This table collects the calculated density of states near the Fermi level and density of 10 crystals that contain gold. GPAW serves for all calculations, which use r2SCAN.

| crystal | structure | DOS within 0.2 eV of the Fermi level (states/eV per atom) | density (g/cm³) |
|---|---|---|---|
| TlAuSe2 | I-4m2 | 0.7 | 9.0 |
| InAuPdSn | F-43m | 0.5 | 11.1 |
| AuSn4 | I4_1/a | 0.5 | 8.5 |
| AuPdSnSb | P3m1 | 0.4 | 10.3 |
| AlAu | R-3m | 0.3 | 11.0 |
| CuAgAu2Sn2 | Immm | 0.3 | 11.5 |
| NaAuHg | P-6m2 | 0.3 | 10.5 |
| InAu3 | Cu3Au type | 0.3 | 15.8 |
| Cu3Au5 | I4/mmm | 0.3 | 15.6 |
| Ag6AuPd | P4/mmm | 0.2 | 11.6 |

A higher density mostly goes with a lower density of states near the Fermi level in this set. InAuPdSn and NaAuHg illustrate a departure: the density is 11.1 g/cm³ for InAuPdSn and 10.5 g/cm³ for NaAuHg, but the density of states near the Fermi level of InAuPdSn (0.5 states/eV per atom) is higher than that of NaAuHg (0.3 states/eV per atom). The density of states near the Fermi level separates InAuPdSn (0.5 states/eV per atom) from AlAu (0.3 states/eV per atom), even though their density nearly matches (11.1 g/cm³ and 11.0 g/cm³).